**Calculated density and mean nearest-neighbour distance of crystals that contain tungsten**

We calculated the density and mean nearest-neighbour distance of 11 crystals that contain tungsten with PBEsol, using CP2K 2026.2, and collect the results in the table below. The mean atomic mass is determined by the composition and is therefore not an outcome of the calculations.

```
crystal	density (g/cm³)	mean atomic mass (u)	mean nearest-neighbour distance (Å)
Ta2WN3 (P3)	14.81	98.0	2.051
WAs2 (C2/m)	10.86	111.2	2.560
WMoSi3Ge (P4mm)	8.70	72.8	2.602
Zr3Ru2WSi3 (Amm2)	8.59	82.7	2.574
NbWO4 (Cmmm)	8.34	56.8	1.984
AlWO4 (C2/m)	7.66	45.8	1.902
W3TeO12 (Pmmm)	6.59	54.4	1.890
WMoO6 (P4/n)	5.85	47.0	1.813
WMoTeO9 (P-3m1)	5.46	45.9	1.892
WMoTeO9 (P3m1)	5.46	45.9	1.892
WMoS6 (P4/mmm)	3.93	59.0	2.314
```

- The largest mean nearest-neighbour distance in the table belongs to WMoSi3Ge (2.602 Å) and the smallest mean nearest-neighbour distance to WMoO6 (1.813 Å).
- In general, the mean atomic mass increases with the mean nearest-neighbour distance, so that a larger mean nearest-neighbour distance mostly goes along with a higher mean atomic mass.
- For AlWO4 and W3TeO12 the trend is reversed: AlWO4 has the larger mean nearest-neighbour distance of the two (1.902 Å against 1.890 Å), while its mean atomic mass is lower (45.8 u against 54.4 u).